## Transverse speed of sound, longitudinal speed of sound and bulk modulus computed for crystals that contain niobium

Below you will find 8 crystals that contain niobium, each with its transverse speed of sound, longitudinal speed of sound and bulk modulus as calculated in MACE with MACE-MPA-0.

| crystal | transverse speed of sound (km/s) | longitudinal speed of sound (km/s) | bulk modulus (GPa) |
|---|---|---|---|
| TaNb4N5 (C2/m) | 2.6 | 6.32 | 287.6 |
| Ta5Nb5Si6 (I-4) | 3.7 | 6.61 | 258.7 |
| NbIrRu2O8 (Imm2) | 2.9 | 6.52 | 236.8 |
| TiNbMoSi6 (P2) | 5.2 | 8.81 | 218.4 |
| ScHf2NbO8 (Cmm2) | 3.7 | 6.76 | 191.7 |
| TiNb2MnP2 (Pmn2_1) | 3.6 | 6.64 | 183.9 |
| Hf2TiNbSi8 (Pmm2) | 4.0 | 6.73 | 158.9 |
| Li2NbVO6 (Amm2) | 2.4 | 5.28 | 61.4 |

Of the crystals in the table, TaNb4N5 has the highest bulk modulus (287.6 GPa) and Li2NbVO6 the lowest bulk modulus (61.4 GPa). If you sort the crystals by longitudinal speed of sound, the bulk modulus jumps around without any clear trend. The longitudinal speed of sound is almost identical for Ta5Nb5Si6 and Hf2TiNbSi8, at 6.61 km/s and 6.73 km/s. Their bulk modulus is not: 258.7 GPa for Ta5Nb5Si6 and 158.9 GPa for Hf2TiNbSi8.